A table of crystals that contain iron with their degree of spin polarisation near the Fermi level and maximum atomic spin moment

For 11 crystals that contain iron, the degree of spin polarisation near the Fermi level and maximum atomic spin moment were calculated with RPBE, using GPAW, and are collected in the table that follows. It should be mentioned that the crystal structures had been relaxed with PBE before these values were calculated. The mean atomic mass is given for reference. It is determined by the formula rather than by the calculations.

```json
[
  {"crystal": "FeGe", "structure": "NiAs type", "mean atomic mass (u)": 64.24, "degree of spin polarisation (%)": 22, "max. spin moment of an atom (μB)": 1.7},
  {"crystal": "Fe2BSb", "structure": "P2_1", "mean atomic mass (u)": 61.06, "degree of spin polarisation (%)": 40, "max. spin moment of an atom (μB)": 2.3},
  {"crystal": "FeGe", "structure": "P6/mmm", "mean atomic mass (u)": 64.24, "degree of spin polarisation (%)": 45, "max. spin moment of an atom (μB)": 1.4},
  {"crystal": "Fe2Co3Cu3", "structure": "P-4m2", "mean atomic mass (u)": 59.89, "degree of spin polarisation (%)": 54, "max. spin moment of an atom (μB)": 2.7},
  {"crystal": "Fe2NiPt3", "structure": "P2/m", "mean atomic mass (u)": 125.94, "degree of spin polarisation (%)": 57, "max. spin moment of an atom (μB)": 3.0},
  {"crystal": "Fe3Ni", "structure": "Cu3Au type", "mean atomic mass (u)": 56.56, "degree of spin polarisation (%)": 64, "max. spin moment of an atom (μB)": 2.6},
  {"crystal": "FeCo3", "structure": "P-6m2", "mean atomic mass (u)": 58.16, "degree of spin polarisation (%)": 64, "max. spin moment of an atom (μB)": 2.5},
  {"crystal": "CsKFe4As4", "structure": "Cmmm", "mean atomic mass (u)": 69.51, "degree of spin polarisation (%)": 67, "max. spin moment of an atom (μB)": 1.0},
  {"crystal": "FeB", "structure": "Pnma", "mean atomic mass (u)": 33.33, "degree of spin polarisation (%)": 70, "max. spin moment of an atom (μB)": 1.3},
  {"crystal": "FeGe", "structure": "P2_13", "mean atomic mass (u)": 64.24, "degree of spin polarisation (%)": 74, "max. spin moment of an atom (μB)": 1.2},
  {"crystal": "Fe5Ni3Pt2", "structure": "R-3m", "mean atomic mass (u)": 84.55, "degree of spin polarisation (%)": 77, "max. spin moment of an atom (μB)": 2.9}
]
```

Of the crystals in the table, Fe5Ni3Pt2 has the highest degree of spin polarisation near the Fermi level, at 77 %, and FeGe (NiAs type) the lowest, at 22 %. For these crystals, knowing the maximum atomic spin moment tells us little about the degree of spin polarisation near the Fermi level.